Calculated minimum optical phonon frequency, formation energy and lattice parameter a: crystals of space group Fm-3m that contain oxygen

In MACE, we ran MACE-MPA-0 calculations on 15 crystals of space group Fm-3m that contain oxygen. The table holds the resulting minimum optical phonon frequency, formation energy and lattice parameter a.

| crystal | min. optical phonon at Γ (cm⁻¹) | formation energy (eV/atom) | a (Å) |
|---|---|---|---|
| SrCd2IrO6 | -236.54 | -1.089 | 8.534 |
| ZrSn2PbO6 | -231.90 | -1.637 | 8.434 |
| LuNbPb2O6 | -176.25 | -2.397 | 8.358 |
| ZrSnPb2O6 | -166.44 | -2.040 | 8.325 |
| NaScZr2O6 | -319.00 | -2.777 | 8.288 |
| Ca2AgOsO6 | -266.34 | -1.566 | 8.271 |
| Sr2NbAgO6 | -188.51 | -2.181 | 8.270 |
| La2ScInO6 | -283.20 | -2.924 | 8.242 |
| La2ZrZnO6 | -274.45 | -2.939 | 8.167 |
| HfTiPb2O6 | -122.37 | -2.572 | 8.127 |
| Ca2ZrTiO6 | -223.90 | -3.220 | 8.048 |
| Sr2TiNbO6 | -94.25 | -3.116 | 8.032 |
| BaTi2SnO6 | -194.33 | -2.788 | 7.979 |
| LiOsSn2O6 | -205.06 | -1.271 | 7.956 |
| LiOsGe2O6 | -260.96 | -1.011 | 7.709 |

The lattice parameter a does not follow the formation energy in any clear way here. Of all crystals in the table, SrCd2IrO6 has the largest lattice parameter a (8.534 Å), and LiOsGe2O6 has the smallest lattice parameter a (7.709 Å). If you split the table into the 3 crystals that contain osmium and the rest, the mean lattice parameter a is 7.979 Å for the first group and 8.234 Å for the second. By convention, the table gives imaginary phonon frequencies as negative values. If such a value occurs, the structure is not stable in this form.